For 17 point defects in crystals that contain phosphorus we calculated the maximum shift of a host atom and outward shift of the neighbours with PBE, using GPAW 26.7.0, and the results are collected in the table below.

```
crystal     crystal structure                                                                                 defect  max. shift of a host atom (Å)  mean outward shift of neighbours (Å)
SiGe5AsP5                   –                                       P vacancy (site 2 of 5), sheet, cell of 35 atoms                          0.423                                 −0.10
Li4Fe3MoP4               Amm2                                    Li vacancy (next to 4 Fe and 5 P), cell of 23 atoms                          0.053                                 −0.01
Ta2Nb4AsP5                 Cm                                              P vacancy (site 4 of 5), cell of 35 atoms                          0.063                                  0.01
Al3As2P                  Imm2                                                    Al-on-As antisite, cell of 30 atoms                          0.119                                  0.09
B2PN                      R3m                                      B vacancy (next to 3 N and 1 P), cell of 27 atoms                          0.400                                  0.24
AlIn3P4                 P-43m                                                     Al-on-P antisite, cell of 32 atoms                          0.207                                  0.09
Al2AsP                    R3m                                                     P-on-As antisite, cell of 64 atoms                          0.065                                 −0.07
Si2P2O                 Cmc2_1                                                            P vacancy, cell of 29 atoms                          0.724                                 −0.36
Al5As4P                   R3m                                             Al vacancy (site 5 of 5), cell of 29 atoms                          0.203                                 −0.14
Mn2AsPS6                    –                                                    Mn vacancy, sheet, cell of 29 atoms                          0.345                                  0.25
Hf2Ti2P3                   R3                                    Hf vacancy (next to 6 P and 3 Ti), cell of 27 atoms                          0.097                                 −0.04
Ga4As3P                   R3m                                                            P vacancy, cell of 31 atoms                          0.461                                 −0.09
K4ZnP2                   R-3m                                                            P vacancy, cell of 27 atoms                          0.358                                 −0.36
GeP                         –                                      Ge vacancy (site 2 of 3), sheet, cell of 35 atoms                          0.329                                 −0.06
Li2Zn2AsP                 R3m  Li vacancy (10-fold site), +1.2% biaxial strain in the (0001) plane, cell of 23 atoms                          0.110                                 −0.05
Al2PN                     R3m                                                            N vacancy, cell of 27 atoms                          0.497                                  0.08
As4P3Br3                    –                            As vacancy (next to 1 As and 4 Br), sheet, cell of 29 atoms                          0.623                                  0.01
```

At one end of the range sits the P vacancy in Si2P2O, whose maximum shift of a host atom is 0.724 Å, and at the other end sits the Li vacancy in Li4Fe3MoP4, with 0.053 Å. The outward shift of the neighbours does not follow the maximum shift of a host atom in any evident way here.